Reading a table of mean nearest-neighbour distance and formation energy for crystals of space group P4/mmm

We calculated the mean nearest-neighbour distance and formation energy of 12 crystals of space group P4/mmm with r2SCAN, running the calculations in VASP. The table gathers the results.

```
crystal      mean nearest-neighbour distance (Å)  formation energy (eV/atom)
In6Pt                                      2.922                     -0.1836
Rb2GaTlCl6                                 2.787                     -1.4992
KMg4As2P                                   2.753                     -0.7907
ZrHf2TiC2N2                                2.196                     -1.5843
Ba2TiNbO6                                  2.192                     -3.3236
KLaSn2O6                                   2.186                     -2.4081
TiNb2N3                                    2.166                     -1.4244
Sr2ScTaO6                                  2.136                     -3.4585
Ca2ScNbO6                                  2.107                     -3.2910
CaTi2PbO6                                  2.098                     -2.9908
Ca2TaAlO6                                  2.037                     -3.3098
SrZrAl2O6                                  1.979                     -3.2848
```

Scanning the formation energy column, you will find the largest value for In6Pt, at -0.1836 eV/atom, and the smallest for Sr2ScTaO6, at -3.4585 eV/atom. There is a tendency here, though not a strict law. A larger mean nearest-neighbour distance generally goes with a higher formation energy. The trend breaks for Ba2TiNbO6 and CaTi2PbO6: Ba2TiNbO6 has a larger mean nearest-neighbour distance (2.192 Å, against 2.098 Å for CaTi2PbO6), but the formation energy of Ba2TiNbO6 is lower, at -3.3236 eV/atom against -2.9908 eV/atom. Group the crystals by whether they contain oxygen. The 7 that do have a mean formation energy of -3.1524 eV/atom, the others one of -1.0964 eV/atom. ZrHf2TiC2N2 and Ba2TiNbO6 have nearly the same mean nearest-neighbour distance, 2.196 Å and 2.192 Å, but clearly different formation energy: -1.5843 eV/atom against -3.3236 eV/atom.